Calculated density and volume per atom for elemental crystals

The table below gives the density and volume per atom for 17 elemental crystals. All numbers come from MEAM calculations run in LAMMPS.

| crystal | structure | density (g/cm³) | volume per atom (Å³) |
|---|---|---|---|
| Li | R-3m | 0.54 | 21.252 |
| Mg | fcc | 1.74 | 23.198 |
| Mg | R-3m | 1.74 | 23.181 |
| Si | P6_3/mmc | 2.32 | 20.089 |
| Si | Ia-3 | 2.64 | 17.678 |
| Al | hcp | 2.69 | 16.658 |
| Al | fcc | 2.71 | 16.542 |
| Ti | bcc | 4.56 | 17.421 |
| Zr | Ibam | 6.51 | 23.258 |
| Zr | hcp | 6.54 | 23.165 |
| Cr | I-43m | 7.00 | 12.329 |
| Cu | hcp | 8.94 | 11.806 |
| Ag | fcc | 10.60 | 16.891 |
| Pd | Fd-3m | 10.98 | 16.091 |
| Pd | I4/mmm | 12.05 | 14.671 |
| Ir | Fd-3m | 21.30 | 14.986 |
| Ir | R-3m | 22.54 | 14.164 |

The volume per atom and the density seem to move in opposite directions. There may be exceptions to this. Comparing Zr (Ibam) and Si (P6_3/mmc) shows an exception. The volume per atom is larger for Zr (Ibam) (23.258 Å³) than for Si (P6_3/mmc) (20.089 Å³). The density, however, is higher for Zr (Ibam) (6.51 g/cm³) than for Si (P6_3/mmc) (2.32 g/cm³).

Why is Zr (Ibam) denser than Si (P6_3/mmc), even with its larger volume per atom? The answer lies in the atomic masses. On average the atoms of Zr (Ibam) weigh 91.2 u. Those of Si (P6_3/mmc) weigh 28.1 u. The heavier atoms outweigh the extra volume. Zr (hcp) and Al (hcp) also do not follow the tendency. Of the two, Zr (hcp) has the larger volume per atom, 23.165 Å³ compared with 16.658 Å³. Its density, however, is higher. It is 6.54 g/cm³ for Zr (hcp) and 2.69 g/cm³ for Al (hcp). Zr (hcp) is denser than Al (hcp). This happens although Zr (hcp) has the larger volume per atom. Its mean atomic mass of 91.2 u is higher than the 27.0 u of Al (hcp). That mass difference is the whole explanation. Among these crystals, the volume per atom is largest for Zr (Ibam), with 23.258 Å³. It is smallest for Cu, with 11.806 Å³.